**Calculated bulk modulus, formation energy and elastic constant C33 of crystals of three elements**

The table lists the bulk modulus, formation energy and elastic constant C33 of 15 crystals of three elements, which we calculate with PBEsol in the unnamed code.

| crystal | structure | bulk modulus (GPa) | formation energy (eV/atom) | C33 (GPa) |
|---|---|---|---|---|
| K4CdP2 | R-3m | 17.58 | -0.338 | 42.63 |
| LiLaGe | P6_3mc | 55.59 | -0.671 | 80.74 |
| MgGeSe3 | R-3 | 61.32 | -0.517 | 88.53 |
| Y2Sc2Si3 | P-6m2 | 65.66 | -0.408 | 80.49 |
| TiRuGe | P4/nmm | 146.53 | -0.562 | 271.94 |
| Ta2NbP3 | P-62c | 166.00 | -0.431 | 284.65 |
| InNi6Sn | P-6m2 | 184.07 | -0.163 | 328.44 |
| GaIn4N5 | R-3m | 185.47 | 0.141 | 369.35 |
| AlWC2 | P3m1 | 190.41 | 0.354 | 275.28 |
| ThB2C | R-3m | 191.64 | -0.558 | 346.33 |
| V3MoC2 | P-3m1 | 247.27 | -0.457 | 474.98 |
| TiWN | R3m | 273.50 | -0.827 | 461.65 |
| Zr2HfN3 | I4/mmm | 274.10 | -1.920 | 600.27 |
| TaCo2Rh | P4/mmm | 278.41 | -0.369 | 413.13 |
| WMoC | P3m1 | 312.57 | -0.090 | 528.11 |

The bulk modulus spans from 17.58 GPa for K4CdP2 to 312.57 GPa for WMoC. The table shows a tendency for the bulk modulus to increase with the elastic constant C33. InNi6Sn departs from this tendency. Its elastic constant C33 is higher than that of AlWC2 (328.44 GPa against 275.28 GPa), but its bulk modulus is lower (184.07 GPa against 190.41 GPa). Averaging over the 3 crystals that contain germanium, we obtain a bulk modulus of 87.81 GPa. The remaining crystals average 198.89 GPa.